# Results for crystals of space group Cmm2 that contain selenium (lattice parameter b, lattice parameter c, density and mean nearest-neighbour distance)

For this table I ran MACE 0.3.16 with MACE-MPA-0 on 11 crystals of space group Cmm2 that contain selenium and took their lattice parameter b, lattice parameter c, density and mean nearest-neighbour distance from the output.

| crystal | b (Å) | c (Å) | density (g/cm³) | mean nearest-neighbour distance (Å) |
|---|---|---|---|---|
| Cu3AsSe2S2 | 7.74 | 5.5018 | 4.96 | 2.324 |
| MgZn3Se2S2 | 8.01 | 5.6757 | 4.04 | 2.421 |
| Zn3CdSe2S2 | 8.10 | 5.7389 | 4.71 | 2.435 |
| TaCu3Se2S2 | 8.12 | 5.6453 | 5.47 | 2.372 |
| NbCu3Se2S2 | 8.14 | 5.6405 | 4.68 | 2.371 |
| MgCd3Se2S2 | 8.55 | 6.0441 | 4.42 | 2.557 |
| Zn2CdHgTe2Se2 | 8.78 | 6.2800 | 5.92 | 2.624 |
| SiGeSn2Se8 | 8.82 | 7.9724 | 5.21 | 2.541 |
| Hf2TiNbSe8 | 9.14 | 7.3230 | 6.21 | 2.550 |
| CdHg3Te2Se2 | 9.17 | 6.4557 | 6.90 | 2.763 |
| Rb2K2SeS4 | 9.61 | 6.7720 | 2.47 | 2.787 |

Where the lattice parameter c is larger, the lattice parameter b is mostly larger as well. An exception I noticed is MgZn3Se2S2: its lattice parameter c of 5.6757 Å is above the 5.6405 Å of NbCu3Se2S2, but its lattice parameter b, 8.01 Å, is smaller than the 8.14 Å I get for NbCu3Se2S2. I get the largest lattice parameter c for SiGeSn2Se8 (7.9724 Å) and the smallest lattice parameter c for Cu3AsSe2S2 (5.5018 Å). For the 7 crystals that contain sulfur I get a mean lattice parameter c of 5.8598 Å, against 7.0078 Å for all the others.